Table of volume per atom and effective hole mass for crystals that contain indium

Below are the volume per atom and effective hole mass for 9 crystals that contain indium. I computed every value with TPSS in VASP.

<table>
<tr><th>crystal</th><th>volume per atom (Å³)</th><th>hole mass (mₑ)</th></tr>
<tr><td>In2TeS2 (I4_1md)</td><td>33.3</td><td>2.345</td></tr>
<tr><td>AlGaIn4As3P3 (Cm)</td><td>25.7</td><td>0.095</td></tr>
<tr><td>Al2In4As3P3 (Cm)</td><td>25.6</td><td>0.142</td></tr>
<tr><td>Al2Ga3InP6 (P3m1)</td><td>21.5</td><td>0.355</td></tr>
<tr><td>InAlN2 (P3m1)</td><td>13.1</td><td>0.351</td></tr>
<tr><td>Ga3InN4 (P3m1)</td><td>12.6</td><td>0.315</td></tr>
<tr><td>Ga5InN6 (P3m1)</td><td>12.3</td><td>0.468</td></tr>
<tr><td>Sc2GaInO6 (R3)</td><td>11.6</td><td>1.466</td></tr>
<tr><td>AlIn3B2N6 (P31m)</td><td>11.4</td><td>0.305</td></tr>
</table>

I get the smallest effective hole mass for AlGaIn4As3P3 (0.095 mₑ) and the largest effective hole mass for In2TeS2 (2.345 mₑ). I find no clear relation between the effective hole mass and the volume per atom in this table. Taking only the 5 crystals that contain aluminium, I get a mean effective hole mass of 0.250 mₑ. The others give 1.149 mₑ.